Computed values: defect formation energy, outward shift of the neighbours, density of states near the Fermi level and maximum shift of a host atom of sulfur vacancies

The table lists 16 sulfur vacancies with their defect formation energy, outward shift of the neighbours, density of states near the Fermi level and maximum shift of a host atom. All values were calculated with PBE+D3(BJ) in VASP.

| crystal | crystal structure | defect | defect formation energy (eV) | mean outward shift of neighbours (Å) | DOS within 0.4 eV of the Fermi level (states/eV per atom) | max. shift of a host atom (Å) |
|---|---|---|---|---|---|---|
| TaS2 | R-3m | S vacancy (site 1 of 2), cell of 23 atoms | 3.381 | -0.048 | 0.45 | 0.08 |
| Ta2Se3S | P3m1 | S vacancy, cell of 23 atoms | 3.564 | -0.070 | 0.48 | 0.10 |
| NbWMo2S8 | P3m1 | S vacancy (site 6 of 8), cell of 35 atoms | 3.352 | 0.003 | 0.25 | 0.08 |
| VWS4 | P-6m2 | S vacancy (next to 3 W), cell of 23 atoms | 3.441 | -0.036 | 0.34 | 0.05 |
| ReMoSn2S8 | P3m1 | S vacancy (site 7 of 8), cell of 35 atoms | 1.160 | 0.020 | 0.33 | 0.32 |
| NbWS4 | P-6m2 | S vacancy (next to 3 Nb), cell of 23 atoms | 2.820 | 0.121 | 0.29 | 0.26 |
| Mo3SnS8 | P-6m2 | S vacancy (site 3 of 4), cell of 35 atoms | 3.542 | 0.025 | 0.16 | 0.12 |
| TiS2 | CdI2 type | S vacancy, cell of 26 atoms | 2.293 | 0.291 | 0.35 | 0.29 |
| ZrMoS4 | Pmma | S vacancy (next to 1 Mo and 2 Zr), cell of 23 atoms | 2.401 | 0.120 | 0.50 | 0.32 |
| ZrHfTeS3 | P3m1 | S vacancy (site 1 of 3), cell of 23 atoms | 4.465 | 0.041 | 0.41 | 0.04 |
| NbSnS4 | P-3m1 | S vacancy (next to 3 Nb), cell of 23 atoms | 2.581 | 0.342 | 0.28 | 0.37 |
| TiMoS4 | P-6m2 | S vacancy (next to 3 Mo), cell of 23 atoms | 3.512 | -0.016 | 0.32 | 0.08 |
| TaSnSe2S2 | P3m1 | S vacancy (next to 3 Ta), cell of 23 atoms | 3.158 | 0.405 | 0.27 | 0.43 |
| VS2 | P6_3/mmc | S vacancy, cell of 23 atoms | 2.020 | 0.186 | 0.48 | 0.51 |
| TaWS4 | P-6m2 | S vacancy (next to 3 W), cell of 23 atoms | 3.796 | -0.036 | 0.39 | 0.04 |
| Ta2PdS6 | C2/m | S vacancy (site 1 of 3), cell of 26 atoms | 2.103 | 0.139 | 0.25 | 0.26 |

4 crystals in the table contain tungsten. Their mean maximum shift of a host atom is 0.11 Å. The rest average 0.24 Å. Crystals with a higher defect formation energy tend to have a smaller maximum shift of a host atom. The rule is not strict. Compare the S vacancy in TaSnSe2S2 and the S vacancy in Ta2PdS6. The S vacancy in TaSnSe2S2 has the higher defect formation energy, 3.158 eV against 2.103 eV. But its maximum shift of a host atom, 0.43 Å, is larger than the 0.26 Å of the S vacancy in Ta2PdS6. The same happens with the S vacancy in Ta2Se3S and the S vacancy in VWS4. Of the two, the S vacancy in Ta2Se3S has the higher defect formation energy: 3.564 eV as against 3.441 eV. But the maximum shift of a host atom of the S vacancy in Ta2Se3S is larger than that of the S vacancy in VWS4, at 0.10 Å as against 0.05 Å.

These are neutral defects. The pure elements serve as the source and sink of atoms for their energies.